**Table of band gaps for crystals of space group P3m1**

LDA+SOC calculations in GPAW 26.7.0 give the band gaps shown below for 6 crystals of space group P3m1. The geometries come from an earlier r2SCAN+D3(BJ) relaxation. Mean atomic masses come directly from the formulas, not from the calculations.

| crystal | band gap (eV) | mean atomic mass (u) |
|---|---|---|
| HfSnS4 | 0.94 | 70.91 |
| ZrSnS4 | 0.90 | 56.36 |
| TiSnS4 | 0.32 | 49.14 |
| TaReTe2S2 | 0.00 | 114.41 |
| TaMoTe2S2 | 0.00 | 99.37 |
| GeSnSe3S | 0.00 | 76.72 |

The band gap grows steadily down the group (TiSnS4 0.32 eV, ZrSnS4 0.90 eV, HfSnS4 0.94 eV). A larger band gap mostly goes with a lower mean atomic mass. One case against the tendency is HfSnS4 versus TiSnS4: band gap 0.94 eV against 0.32 eV, but mean atomic mass 70.91 u against 49.14 u, so the mean atomic mass of HfSnS4 is higher.